### Distance to the site's neighbours and change in volume per atom: yttrium-doped crystals that contain oxygen

Below are 16 yttrium-doped crystals that contain oxygen, each with its distance to the site's neighbours and change in volume per atom as calculated with PET-OMat-S in UPET.

```
crystal,crystal structure,defect,mean distance to neighbours (Å),change in volume (%)
Mg3Zn5O8,Pm,"Y-doped, cell of 32 atoms",2.1536,3.42
TiO2,I4_1/amd,"Y-doped, cell of 54 atoms",2.1751,2.44
Al2SiO5,Pnma,"Y-doped, cell of 32 atoms",2.1966,6.50
BaSrZrTiO6,I-4,"Y-doped, cell of 40 atoms",2.2220,1.53
ZrHfO4,Cmmm,"Y-doped, cell of 24 atoms",2.2407,2.48
ScNbO4,P2/c,"Y-doped, cell of 24 atoms",2.2582,2.31
Hf3N2O3,Cmcm,"Y-doped, cell of 32 atoms",2.2616,1.71
Zr3HfO8,I-42m,"Y-doped, cell of 24 atoms",2.2711,2.81
ZrO2,P4_2/nmc,"Y-doped, cell of 24 atoms",2.2807,1.91
Zr4HfO10,I4/m,"Y-doped, cell of 60 atoms",2.3131,1.22
La3NbO7,Pnma,"Y-doped, cell of 44 atoms",2.3455,-0.82
CaO,I4/mmm,"Y-doped, +3% biaxial strain in the (001) plane, cell of 32 atoms",2.3558,-0.04
LaTiNO2,I2_12_12_1,"Y-doped, cell of 30 atoms",2.3590,-0.56
LaB3O6,C2/c,"Y-doped, cell of 40 atoms",2.5698,-1.99
SrTiO3,I4/mcm,"Y-doped, cell of 40 atoms",2.7009,-1.00
BaSrNb2O6,Fm-3m,"Y-doped, cell of 40 atoms",2.8522,0.20
```

The distance to the site's neighbours ranges from 2.1536 Å for Y-doped Mg3Zn5O8 up to 2.8522 Å for Y-doped BaSrNb2O6. Crystals with a larger distance to the site's neighbours mostly have a smaller change in volume per atom. Compare Y-doped Zr3HfO8 and Y-doped BaSrZrTiO6. The distance to the site's neighbours of Y-doped Zr3HfO8 is larger, 2.2711 Å against 2.2220 Å, but its change in volume per atom is larger: 2.81 % against 1.53 %. Y-doped BaSrNb2O6 against Y-doped La3NbO7 is another exception. Y-doped BaSrNb2O6 has the larger distance to the site's neighbours, 2.8522 Å against 2.3455 Å, yet its change in volume per atom is larger: 0.20 % against -0.82 %. Mean distance to the site's neighbours: 2.5917 Å for the 3 crystals that contain strontium, 2.2908 Å for all others.